This table holds calculated volume per atom and density for 9 crystals of space group R3m. The method is SevenNet-l3i5+D3(BJ), and the program is SevenNet 0.13.0. The mean atomic mass is not a calculated result. It follows from the formula.

| crystal | mean atomic mass (u) | volume per atom (Å³) | density (g/cm³) |
|---|---|---|---|
| BiSb3Te6 | 134 | 31.9 | 6.970 |
| BiSb3Se6 | 105 | 26.4 | 6.581 |
| BiSb3S6 | 77 | 23.5 | 5.415 |
| Zn4Se3S | 66 | 21.9 | 5.024 |
| AlInSbAs | 85 | 28.9 | 4.858 |
| ZrSi4GeN8 | 28 | 9.5 | 4.855 |
| RbIO3 | 52 | 18.8 | 4.604 |
| Zn3Cd2S5 | 58 | 21.7 | 4.449 |
| CsGeCl3 | 62 | 31.2 | 3.318 |

Crystals with a higher mean atomic mass mostly have a larger volume per atom too. Compare BiSb3Se6 and CsGeCl3. The mean atomic mass of BiSb3Se6 is higher, 105 u against 62 u, but its volume per atom is smaller: 26.4 Å³ against 31.2 Å³. The volume per atom rises steadily down the group: BiSb3S6 23.5 Å³, BiSb3Se6 26.4 Å³, BiSb3Te6 31.9 Å³. The volume per atom ranges from 9.5 Å³ for ZrSi4GeN8 up to 31.9 Å³ for BiSb3Te6.